Computed formation energy, mean nearest-neighbour distance and band gap across crystals that contain tellurium

For 7 crystals that contain tellurium, we calculated the formation energy, mean nearest-neighbour distance and band gap with r2SCAN as implemented in VASP. The mean atomic mass follows from the formula alone and does not come from the calculations.

| crystal | formation energy (eV/atom) | mean atomic mass (u) | mean nearest-neighbour distance (Å) | band gap (eV) |
|---|---|---|---|---|
| Pb3TeSe2 (C2/c) | -0.6099 | 151.19 | 3.0954 | 0.78 |
| ScPbBiTe4 (I-4m2) | -0.6063 | 138.79 | 3.0179 | 0.00 |
| Ga4TeSeS2 (Fmm2) | -0.4273 | 68.70 | 2.5311 | 0.25 |
| CdSn2Te2Se (P3m1) | -0.3523 | 114.00 | 3.0189 | 0.00 |
| AlGaInTe3 (C2/m) | -0.2864 | 99.05 | 2.9036 | 0.00 |
| Co2NiTe4 (spinel) | -0.2077 | 98.14 | 2.4715 | 0.00 |
| BeSnTeC (I2_12_12_1) | 0.4332 | 66.83 | 2.1602 | 0.00 |

On the whole, the mean atomic mass and the mean nearest-neighbour distance rise together, with a higher mean atomic mass mostly matching a larger mean nearest-neighbour distance. The tendency does not hold for ScPbBiTe4 and CdSn2Te2Se. Although ScPbBiTe4 has a higher mean atomic mass, 138.79 u compared with 114.00 u, its mean nearest-neighbour distance of 3.0179 Å is smaller than the 3.0189 Å of CdSn2Te2Se. Across the table, the mean nearest-neighbour distance spans from 2.1602 Å for BeSnTeC up to 3.0954 Å for Pb3TeSe2.